In this example, VASP and LDA were used to calculate the birefringence and refractive index for 8 crystals that contain niobium, and the results are collected in the table below. Strictly speaking, the mean atomic mass is not a result of these calculations but a value that follows from the formula.

| crystal | birefringence, extraordinary less ordinary index | long-wavelength refractive index | mean atomic mass (u) |
|---|---|---|---|
| LiNbO3 (R3c) | −0.01 | 2.369 | 29.6 |
| Li2TaNbO6 (R3) | 0.02 | 2.337 | 38.4 |
| YNbO4 (P-4m2) | −0.37 | 2.591 | 41.0 |
| TaNbB2O8 (I-4m2) | −0.02 | 2.346 | 35.3 |
| LuNbO4 (P-4m2) | −0.38 | 2.574 | 55.3 |
| ScNbO4 (P-4m2) | −0.38 | 2.625 | 33.6 |
| K2TaNbO6 (Fm-3m) | 0.00 | 2.440 | 44.8 |
| KNbO3 (P4mm) | −0.14 | 2.448 | 36.0 |

- Next, compare birefringence and refractive index. In this table, a higher birefringence usually goes along with a lower refractive index.
- Not every pair follows it. Compare K2TaNbO6 and TaNbB2O8: the birefringence of K2TaNbO6 is 0.00, that of TaNbB2O8 is -0.02, but for the refractive index we find 2.440 for K2TaNbO6 and 2.346 for TaNbB2O8, so the refractive index of K2TaNbO6 is higher.
- Among these crystals, ScNbO4 has the highest refractive index (2.625). The lowest value, 2.337, is found for Li2TaNbO6.
- Of the crystals listed, 3 contain tantalum. Their mean refractive index is 2.374, while the others have a mean of 2.521.